What follows is a table of shear modulus, maximum zone-centre phonon frequency without LO shift and minimum optical phonon frequency for 6 crystals of space group Pa-3, computed with VASP at the r2SCAN level. The mean atomic mass in the table is not a result of the calculations but follows directly from the chemical formula.

\begin{tabular}{lrrrr}
\hline
crystal & shear modulus (GPa) & max. phonon at Γ, no LO shift (cm⁻¹) & min. optical phonon at Γ (cm⁻¹) & mean atomic mass (u) \\
\hline
SiO2 & 244.61 & 834 & 345.9 & 20.0 \\
GeO2 & 173.73 & 715 & 198.4 & 34.9 \\
SnO2 & 115.70 & 656 & 109.8 & 50.2 \\
PtAs2 & 98.67 & 288 & 106.5 & 115.0 \\
PtSb2 & 70.06 & 202 & 79.4 & 146.2 \\
PdAs2 & 64.94 & 267 & 99.1 & 85.4 \\
\hline
\end{tabular}

Of all entries, SiO2 has the highest shear modulus, at 244.61 GPa, while PdAs2 has the lowest shear modulus, at 64.94 GPa. A higher shear modulus mostly goes together with a higher minimum optical phonon frequency in this set, with some exceptions. Set against PdAs2, PtSb2 breaks the pattern: with 70.06 GPa its shear modulus is higher than the 64.94 GPa of PdAs2, but with 79.4 cm⁻¹ its minimum optical phonon frequency is lower than the 99.1 cm⁻¹ of PdAs2. The shear modulus decreases throughout the series SiO2 244.61 GPa, GeO2 173.73 GPa, SnO2 115.70 GPa, in which only one element changes, going down its group.